Computed effective hole mass, effective electron mass and minimum direct gap across crystals of two elements

None of the values below were measured. The effective hole mass, effective electron mass and minimum direct gap of these 8 crystals of two elements were calculated with r2SCAN+rVV10 in VASP 6.6.1. Before these calculations, the crystal structures had been relaxed with HSE06+D3.

<table>
<tr><th>crystal</th><th>structure</th><th>hole mass (mₑ)</th><th>electron mass (mₑ)</th><th>minimum direct gap (eV)</th></tr>
<tr><td>SnS2</td><td>P2_1/c</td><td>0.780</td><td>0.4</td><td>2.373</td></tr>
<tr><td>CS14</td><td>R-3m</td><td>2.967</td><td>0.7</td><td>2.931</td></tr>
<tr><td>CO2</td><td>Pnma</td><td>4.177</td><td>0.7</td><td>7.237</td></tr>
<tr><td>Sb2S3</td><td>Pnma</td><td>0.701</td><td>0.4</td><td>1.592</td></tr>
<tr><td>WS2</td><td>P6_3/mmc</td><td>0.699</td><td>0.5</td><td>1.992</td></tr>
<tr><td>SiS2</td><td>P2_1/c</td><td>1.643</td><td>0.7</td><td>3.782</td></tr>
<tr><td>MoS2</td><td>R3m</td><td>0.767</td><td>0.6</td><td>1.924</td></tr>
<tr><td>Te2C</td><td>Pnma</td><td>0.755</td><td>0.9</td><td>1.383</td></tr>
</table>

As a rule, minimum direct gap and effective hole mass rise together in this table. WS2 and Te2C go against this tendency. WS2 has the larger minimum direct gap (1.992 eV against 1.383 eV), yet its effective hole mass is smaller than that of Te2C: 0.699 mₑ compared with 0.755 mₑ.